We calculated the band gaps of 10 crystals that contain silicon. The method was evGW@r2SCAN, and the program was VASP. The atomic positions and cell shapes were taken from a prior r2SCAN relaxation. The mean atomic mass is derived from the formula of each crystal. It is not an output of the calculations.

```
crystal,band gap (eV),mean atomic mass (u)
Si3Sn (R3m),0.73,50.7
CrSi2 (P6_222),0.56,36.1
Si4GeC5 (P3m1),2.73,24.5
Si3GeO8 (Pmmm),7.83,23.7
ZnSiO3 (R-3),7.39,28.3
MoSi2 (P6_222),0.15,50.7
Si3Ge (R3m),1.16,39.2
CdCu2SiS4 (I-4),2.28,49.5
CdCu2SiS4 (I-42m),2.00,49.5
Si4SnC5 (P3m1),1.63,29.1
```

The band gap generally decreases with increasing mean atomic mass. This holds for most, though not necessarily all, of the crystals. An example against the trend is CdCu2SiS4 (I-4). Its mean atomic mass of 49.5 u exceeds the 36.1 u of CrSi2. Its band gap of 2.28 eV is nonetheless larger than that of CrSi2, which is 0.56 eV. Of all crystals listed, Si3GeO8 has the largest band gap (7.83 eV). MoSi2 has the smallest band gap (0.15 eV).